**Table: effective electron mass and mean nearest-neighbour distance of sheets that contain selenium**

Below are effective electron mass and mean nearest-neighbour distance of 8 sheets that contain selenium. All values come from PBE calculations run in VASP 6.6.1.

| crystal | electron mass (mₑ) | mean nearest-neighbour distance (Å) |
|---|---|---|
| Sb2TeSe2 | 0.1 | 2.93 |
| Bi3Sb3Se5S4 | 0.1 | 2.76 |
| InSe | 0.2 | 2.68 |
| Mo4Te4Se3S | 0.7 | 2.57 |
| MoSe2 | 0.5 | 2.54 |
| Mo4Te4SeS3 | 0.7 | 2.54 |
| W2Mo2Te4SeS3 | 0.8 | 2.54 |
| Hf2TiSeS5 | 0.5 | 2.50 |

The mean nearest-neighbour distance ranges from 2.50 Å for Hf2TiSeS5 to 2.93 Å for Sb2TeSe2. Crystals with a larger effective electron mass mostly have a smaller mean nearest-neighbour distance. Not every pair follows this. For Mo4Te4Se3S the effective electron mass is 0.7 mₑ, for MoSe2 it is 0.5 mₑ, yet the mean nearest-neighbour distance of Mo4Te4Se3S, at 2.57 Å, is larger than the 2.54 Å of MoSe2.